## Crystals of space group P2_1/m that contain phosphorus: density, band gap and mean nearest-neighbour distance

Listed are 6 crystals of space group P2_1/m that contain phosphorus together with their density, band gap and mean nearest-neighbour distance. The numbers come from calculations with r2SCAN, run in the unnamed code. No calculation is behind the mean atomic mass. It is fixed by the composition given in the formula.

```
crystal   density (g/cm³)  mean atomic mass (u)  band gap (eV)  mean nearest-neighbour distance (Å)
Sr2ZnBiP             5.13                    96            0.6                                 2.64
YP5                  3.30                    41            0.3                                 2.30
Ga2AsP               4.69                    61            0.7                                 2.36
Al2AsP               2.96                    40            0.6                                 2.37
GeSn2P4              3.75                    62            0.0                                 2.42
CsPH2O4              3.29                    29            6.0                                 1.47
```

Of all entries, Sr2ZnBiP has the largest mean nearest-neighbour distance (2.64 Å) and CsPH2O4 has the smallest mean nearest-neighbour distance (1.47 Å). The mean nearest-neighbour distance mostly follows the mean atomic mass. Crystals whose mean atomic mass is higher generally show a larger mean nearest-neighbour distance. YP5 runs against this trend. Its mean atomic mass is higher than that of Al2AsP (41 u against 40 u), yet its mean nearest-neighbour distance is smaller (2.30 Å against 2.37 Å).